Using r2SCAN+D3(BJ)-ATM in the unnamed plane-wave code, I worked out the change in volume per atom and distance to the site's neighbours for 15 point defects in crystals that contain silver, and these calculated values make up the table below.

| crystal | crystal structure | defect | change in volume (%) | mean distance to neighbours (Å) |
|---|---|---|---|---|
| AlCd2AgTe4 | Pmm2 | Br-doped, cell of 32 atoms | 0.96 | 3.0770 |
| Al2CuAgTe4 | I-42m | Ge-doped, cell of 32 atoms | 0.81 | 2.7584 |
| Ag2HgSiTe2Se2 | C2 | Li-doped, cell of 32 atoms | −0.62 | 2.6620 |
| Cu2AgPS4 | Pmn2_1 | Br-doped, cell of 32 atoms | 2.84 | 2.6329 |
| AlAgS2 | P3m1 | Cd-doped, cell of 36 atoms | 1.84 | 2.6077 |
| CuAgHgSiSe4 | I-4 | Ga-doped, cell of 32 atoms | −0.52 | 2.6062 |
| Ag2HgSiS4 | I-42m | Ga-doped, cell of 32 atoms | −0.66 | 2.4718 |
| CdAg2SnSe2S2 | Fmm2 | 12.5% Zn | −0.40 | 2.4151 |
| CdAg2SnSeS3 | Cm | Zn-doped, cell of 32 atoms | −0.43 | 2.3824 |
| In5AgSe4S4 | P-42m | Al-doped, cell of 28 atoms | −1.66 | 2.3510 |
| Mg2AlAgS4 | I-42m | Cu-doped, cell of 40 atoms | −1.23 | 2.3096 |
| InAgO2 | R-3m | Al-doped, cell of 28 atoms | −4.04 | 1.9476 |
| GaAgO2 | Pna2_1 | Zn-doped, cell of 32 atoms | −0.52 | 1.9448 |
| InAg2BSe4 | I-4 | P-doped, cell of 32 atoms | −1.23 | 1.9360 |
| MgInAg2F7 | Imma | Al-doped, cell of 44 atoms | −2.84 | 1.8137 |

Looking at the distance to the site's neighbours, the two ends of the range are Br-doped AlCd2AgTe4 at 3.0770 Å and Al-doped MgInAg2F7 at 1.8137 Å. Crystals whose change in volume per atom is larger mostly turn out to have a larger distance to the site's neighbours as well.

CdAg2SnSe2S2 with 12.5% Zn and Li-doped Ag2HgSiTe2Se2 are a case where the tendency fails, since CdAg2SnSe2S2 with 12.5% Zn has the larger change in volume per atom (−0.40 % compared with −0.62 %) but a distance to the site's neighbours that is smaller (2.4151 Å compared with 2.6620 Å). The 3 crystals that contain tellurium have a mean distance to the site's neighbours of 2.8325 Å, whereas the others have a mean of 2.2849 Å.